Table of maximum zone-centre phonon frequency without LO shift and minimum optical phonon frequency for crystals of space group Cm that contain nitrogen

Below are PET-OMat-S values of maximum zone-centre phonon frequency without LO shift and minimum optical phonon frequency for 9 crystals of space group Cm that contain nitrogen, all calculated with UPET 0.3.1.

| crystal | max. phonon at Γ, no LO shift (cm⁻¹) | min. optical phonon at Γ (cm⁻¹) |
|---|---|---|
| AlB2PN2 | 1389 | -75 |
| ScAl2Ga3N6 | 738 | 137 |
| Sc3Al3In2N8 | 681 | -183 |
| YSc3AlN5 | 649 | 123 |
| YSc4AlN6 | 626 | -178 |
| YSc4InN6 | 620 | 116 |
| YGaIn2N4 | 604 | 89 |
| YSc4GaN6 | 603 | -104 |
| In4SbPN2 | 472 | 35 |

The table shows no clear relation between minimum optical phonon frequency and maximum zone-centre phonon frequency without LO shift. Along YSc4AlN6 -178 cm⁻¹, YSc4GaN6 -104 cm⁻¹, YSc4InN6 116 cm⁻¹, where one element moves down its group, each step brings a rise in minimum optical phonon frequency.

The table reports phonon frequencies. Negative values correspond to imaginary frequencies and indicate that the structure cannot remain stable in this form. The calculations say nothing about whether every one of these crystals can be made. Some are purely hypothetical.